**Calculated effective hole mass and band gap of crystals of four elements**

The following table gives calculated values for 8 crystals of four elements. The effective hole mass and band gap were computed with PW91, and all runs were performed with Quantum ESPRESSO. Prior to these calculations, the crystal structures had been relaxed with PBEsol. It remains outside the scope of such calculations to show whether all these crystals can be made, and some are known only on paper.

| crystal | structure | hole mass (mₑ) | band gap (eV) |
|---|---|---|---|
| Y3Sc2GaN6 | P3m1 | 0.56 | 0.3 |
| AlB2AsP2 | I-4m2 | 0.29 | 0.6 |
| Rb2SI3Br3 | R3m | 0.85 | 0.7 |
| Al2GaSbAs2 | I-4m2 | 0.15 | 0.9 |
| Ti2Pt2SiGe | R3m | 0.70 | 0.9 |
| Na4MgCdCl8 | P2/m | 1.57 | 4.1 |
| AlInTl2Se4 | I-42m | 0.47 | 0.5 |
| Al2GaAs2P | I-4m2 | 0.22 | 1.4 |

No clear relation between band gap and effective hole mass is apparent in this table. Among all entries, the effective hole mass is largest for Na4MgCdCl8, with 1.57 mₑ, and smallest for Al2GaSbAs2, with 0.15 mₑ. The 4 crystals that contain aluminium have a mean effective hole mass of 0.28 mₑ, compared with 0.92 mₑ for the others.